Formation energy, minimum optical phonon frequency, elastic constant C13 and elastic constant C12 of crystals of four elements

Calculations with MACE-MPA-0, run in MACE 0.3.16, provide the formation energy, minimum optical phonon frequency, elastic constant C13 and elastic constant C12 of the 11 crystals of four elements in the table below.

| crystal | formation energy (eV/atom) | min. optical phonon at Γ (cm⁻¹) | C13 (GPa) | C12 (GPa) |
|---|---|---|---|---|
| Mn3GaFe3Ge (P4mm) | −0.072 | 118.70 | 101.2 | 82.02 |
| ZrCoSi2Ge2 (R3m) | −0.340 | 109.72 | 85.3 | 80.63 |
| MnFeCo3Ni3 (R-3m) | −0.035 | 106.77 | 100.1 | 122.62 |
| ZrHfTi2N4 (P4/mmm) | −1.729 | 95.62 | 140.9 | 206.65 |
| HfNb3C2N2 (P-6m2) | −0.908 | 91.18 | 205.5 | 211.90 |
| ScBAsP (R3m) | −0.267 | 71.38 | 32.2 | 25.98 |
| AlGaCu2O4 (P-3m1) | −1.827 | 62.43 | 86.8 | 79.47 |
| LiZn3SbO6 (R-3c) | −1.541 | 59.31 | 83.4 | 109.36 |
| Zr2InBiTe2 (P-4m2) | −0.561 | 58.50 | 50.8 | 83.74 |
| Zn2Cd3CuO6 (P3m1) | −1.132 | 14.00 | 82.2 | 86.04 |
| Sn2Pb2Te3Se (P4/mmm) | −0.379 | −87.21 | 11.6 | 38.91 |

The minimum optical phonon frequency ranges from −87.21 cm⁻¹ for Sn2Pb2Te3Se to 118.70 cm⁻¹ for Mn3GaFe3Ge. As a rule, the minimum optical phonon frequency is higher where the elastic constant C13 is higher. HfNb3C2N2 runs against this tendency: its elastic constant C13 is higher than that of ZrCoSi2Ge2 (205.5 GPa against 85.3 GPa), yet its minimum optical phonon frequency is lower (91.18 cm⁻¹ against 109.72 cm⁻¹). A negative value among the phonon frequencies signals an imaginary frequency. It follows that this form of the structure is not stable. The results do not tell us whether each of these crystals can be made. Some are known only on paper.